**Density and elastic constant C33 for a set of crystals that contain sodium**

For 8 crystals that contain sodium, we calculated the density and elastic constant C33 with PBE, using VASP. The results are collected in the table.

| crystal | density (g/cm³) | C33 (GPa) |
|---|---|---|
| NaLiTa2O4 (P-3m1) | 9.1 | 249 |
| NaCuF2 (P4/mmm) | 4.2 | 97 |
| NaInF4 (R-3m) | 4.4 | 80 |
| Na3Sb (P6_3/mmc) | 2.7 | 46 |
| NaAgCl2 (R-3m) | 3.7 | 41 |
| NaAgBrCl (R3m) | 4.2 | 38 |
| NaLiS (P6_3/mmc) | 1.9 | 33 |
| Na3I2Cl (P-3m1) | 3.2 | 28 |

The highest density in the table belongs to NaLiTa2O4 and the lowest density to NaLiS. The elastic constant C33 and the density tend to move together in this table, although not every pair of crystals follows the pattern. Not every pair fits. Take Na3Sb (elastic constant C33 46 GPa, density 2.7 g/cm³) and NaAgBrCl (elastic constant C33 38 GPa, density 4.2 g/cm³): Na3Sb has the higher elastic constant C33, yet its density is lower.